I ran LDA calculations in ABINIT on 6 crystals of three elements, and the table below collects their minimum optical phonon frequency, maximum zone-centre phonon frequency without LO shift and formation energy.

| crystal | min. optical phonon at Γ (cm⁻¹) | max. phonon at Γ, no LO shift (cm⁻¹) | formation energy (eV/atom) |
|---|---|---|---|
| CaAuSb (half-Heusler) | 112.29 | 204.8 | -0.88 |
| CaAuAs (half-Heusler) | 106.78 | 217.7 | -0.78 |
| CaAuP (half-Heusler) | 125.97 | 240.9 | -0.69 |
| LiAgO (half-Heusler) | -25.31 | 263.3 | -0.79 |
| LiBr2F (P4/mmm) | -249.54 | 277.2 | -1.38 |
| MgZnSe2 (P3m1) | 51.12 | 300.1 | -0.93 |

Crystals with a higher formation energy mostly have a higher minimum optical phonon frequency as well, though not in every case. CaAuAs and CaAuSb do not fit the tendency. With -0.78 eV/atom against -0.88 eV/atom, CaAuAs has the higher formation energy, while its minimum optical phonon frequency of 106.78 cm⁻¹ is lower than the 112.29 cm⁻¹ of CaAuSb. I see no consistent direction for the minimum optical phonon frequency in the series CaAuP 125.97 cm⁻¹, CaAuAs 106.78 cm⁻¹, CaAuSb 112.29 cm⁻¹, where one element moves down its group. A negative phonon frequency in the table denotes an imaginary one. It indicates that the structure, in this form, is not stable.